### Results for crystals that contain tin: formation energy, extinction coefficient at 589 nm and refractive index at 589 nm

For 9 crystals that contain tin we compute the formation energy, extinction coefficient at 589 nm and refractive index at 589 nm with rev-vdW-DF2 in VASP 6.6.1. The table gives the values.

```
crystal,structure,formation energy (eV/atom),extinction coefficient at 589 nm,refractive index at 589 nm
Sn2O3,R-3,-1.638,0.000,2.494
GeSnO3,R-3,-1.542,0.000,2.402
Ge3SnO6,R3,-1.559,0.000,2.325
GeSn3O6,R3,-1.591,0.000,2.440
SnPb5O8,P-1,-1.296,0.000,2.869
Mg2ZnSn3O6,Pm,-1.771,0.545,3.100
TiSn3Se7S,Pm,-0.532,1.545,3.387
SnSe,Pnma,-0.473,2.623,4.917
SnS,Cmcm,-0.588,2.739,5.268
```

The refractive index at 589 nm is highest for SnS, at 5.268, and lowest for Ge3SnO6, at 2.325. The table shows a tendency for the extinction coefficient at 589 nm to increase with the refractive index at 589 nm. The mean refractive index at 589 nm is 2.605 among the 6 crystals that contain oxygen and 4.524 among the others.